The distance to the site's neighbours and maximum gap near the Fermi level of point defects in crystals that contain copper

This table collects calculated distance to the site's neighbours and maximum gap near the Fermi level for 15 point defects in crystals that contain copper. The calculations were carried out in VASP with r2SCAN.

| crystal | crystal structure | defect | mean distance to neighbours (Å) | max. gap near the Fermi level (eV) |
|---|---|---|---|---|
| BaCu2O2 | I4_1/amd | 12.5% H | 1.6651 | 1.804 |
| SrCu2O2 | I4_1/amd | 12.5% N | 1.7981 | 1.702 |
| Cu2O | Pn-3m | 25% Mg | 1.9225 | 0.733 |
| Cu3N | ReO3 type | O-doped, cell of 32 atoms | 1.9350 | 0.325 |
| Cu2ZnSnS4 | I-42m | Al-doped, cell of 32 atoms | 2.2760 | 0.583 |
| VCu3Se4 | P-43m | 6.25% As | 2.3652 | 0.821 |
| Cu2ZnSnSe4 | I-4 | Ru-doped, cell of 32 atoms | 2.3857 | 0.379 |
| Cu2WS4 | – | 6.25% As, sheet | 2.3953 | 1.110 |
| CuI | zinc blende | Br-doped, cell of 32 atoms | 2.5103 | 1.609 |
| Cu2HgGeS4 | I-42m | 10% Cd | 2.5381 | 0.210 |
| GaCuSe2 | I-42d | 25% Hf | 2.5434 | 0.730 |
| CuBr | zinc blende | I-doped, cell of 32 atoms | 2.5547 | 0.944 |
| TaCuS3 | Pnma | Nb-doped, cell of 40 atoms | 2.5714 | 0.573 |
| Zn2GaCuS4 | I-42m | 25% Br | 2.6621 | 0.608 |
| BaScCuSe3 | Cmcm | I-doped, cell of 36 atoms | 2.8736 | 1.028 |

Looking at the distance to the site's neighbours, the two ends of the range are I-doped BaScCuSe3 at 2.8736 Å and BaCu2O2 with 12.5% H at 1.6651 Å. No clear trend links the distance to the site's neighbours to the maximum gap near the Fermi level in this set of results. If the table is split into the 3 crystals that contain oxygen and the remainder, the mean distance to the site's neighbours is 1.7952 Å for the first group and 2.4676 Å for the second.